Films that contain tellurium: ionisation energy, minimum direct gap and electron affinity

None of the values below were measured. The ionisation energy, minimum direct gap and electron affinity of these 9 films that contain tellurium were calculated with PBE0@PBE in GPAW 26.7.0. Before these calculations, the crystal structures had been relaxed with r2SCAN.

\begin{tabular}{lrrrrr}
\hline
crystal & crystal structure & film & ionisation energy (eV) & minimum direct gap (eV) & electron affinity (eV) \\
\hline
ZrGeTe4(110) & Cmc2\_1 & 11.6 Å & 5.348 & 1.73 & 3.725 \\
Ge6TeSe5(010) & Cm & 17.8 Å & 5.384 & 1.58 & 3.803 \\
PbTe(110) & rock salt & 13.7 Å & 5.384 & 1.95 & 3.465 \\
MgTe(110) & rock salt & 4.2 Å & 5.826 & 2.95 & 2.872 \\
Mg5Te3Se2(100) & C2/m & 9.2 Å & 6.074 & 3.02 & 3.056 \\
CdTe(10-10) & wurtzite & 11.9 Å & 6.107 & 2.59 & 3.516 \\
Cd2TeSe(100) & Pmn2\_1 & 6.7 Å & 6.487 & 3.14 & 3.352 \\
ZnCdTe2(11-20) & P3m1 & 4.4 Å & 6.502 & 3.90 & 2.603 \\
Cs2TeI6(111) & Fm-3m & 20.1 Å & 6.519 & 2.76 & 3.817 \\
\hline
\end{tabular}

Looking at minimum direct gap alone, ZnCdTe2(11-20) leads with 3.90 eV, and Ge6TeSe5(010) trails with 1.58 eV. By and large, the larger the electron affinity, the smaller the minimum direct gap. Not every pair fits. With an electron affinity of 3.352 eV, Cd2TeSe(100) is ahead of MgTe(110) at 2.872 eV, but its minimum direct gap of 3.14 eV is larger than the 2.95 eV of MgTe(110). Likewise, the electron affinity of Cs2TeI6(111) is larger than that of ZrGeTe4(110), 3.817 eV compared with 3.725 eV, and still its minimum direct gap is larger: 2.76 eV for Cs2TeI6(111), 1.73 eV for ZrGeTe4(110).